The following table gathers 13 crystals of space group Pmm2 that contain arsenic. For each of them, the formation energy and volume per atom were obtained by calculation with PBEsol in GPAW.

```
crystal,formation energy (eV/atom),volume per atom (Å³)
Ba2TaAsO6,-2.544,14.17
Cu3AsP,0.080,15.89
TaNb3AsP3,-0.999,15.92
InBAsP,0.123,18.69
AlBSbAs,0.181,20.50
AlGaSbAs,-0.219,25.83
Al2In2SbAs3,-0.238,26.78
GaIn7As8,-0.208,27.42
In8SbAs6P,-0.179,28.43
Al2In4Sb3As3,-0.156,29.23
GaIn3Sb2As2,-0.128,29.71
GaInBiAs,-0.052,29.77
CaMgAsI,-0.908,35.78
```

In this set of crystals, knowing the formation energy tells us little about the volume per atom. The two show no clear connection. It is useful to split the table. The 4 crystals that contain phosphorus average 19.73 Å³ in volume per atom, while the others average 26.58 Å³. It should be kept in mind that such calculations say nothing about whether each of these crystals can actually be made. Some of them exist only on paper.